### Computed density and volume per atom for crystals that contain nitrogen

For 13 crystals that contain nitrogen, we calculated the density and volume per atom. The calculations used PET-MAD-S 1.6 and were carried out in UPET. Unlike the other columns, the mean atomic mass is not a calculated value. It is read off the formula.

```
crystal,structure,mean atomic mass (u),density (g/cm³),volume per atom (Å³)
GaBiN2,R-3m,76.68,10.0,12.8
Nb4N3,I4/mmm,59.09,8.2,12.0
GaIn2N3,P-3m1,56.90,8.2,11.5
YIn4N5,R-3m,61.82,7.9,12.9
TiMoCN,R3m,42.46,7.0,10.0
GaIn2AsN2,P3m1,67.05,6.4,17.5
AlGa3In4PN7,Pm,51.53,6.0,14.2
GaIn6As5N2,R3m,82.95,5.8,23.6
Al3Ga5N8,I-4m2,33.85,5.1,11.0
AlIn3P2N2,Imm2,57.68,5.0,19.0
YScAl2N4,R-3m,30.48,4.8,10.6
Al5Ga2AsN8,P-42m,28.83,4.3,11.1
Al5GaN6,Amm2,24.06,4.0,10.0
```

As a rule, the mean atomic mass is higher where the volume per atom is larger. AlIn3P2N2 and GaBiN2 go against this tendency. AlIn3P2N2 has the larger volume per atom, 19.0 Å³ against 12.8 Å³. Yet its mean atomic mass is lower, 57.68 u against 76.68 u. The 6 crystals that contain indium have a mean volume per atom of 16.4 Å³. The others average 11.1 Å³.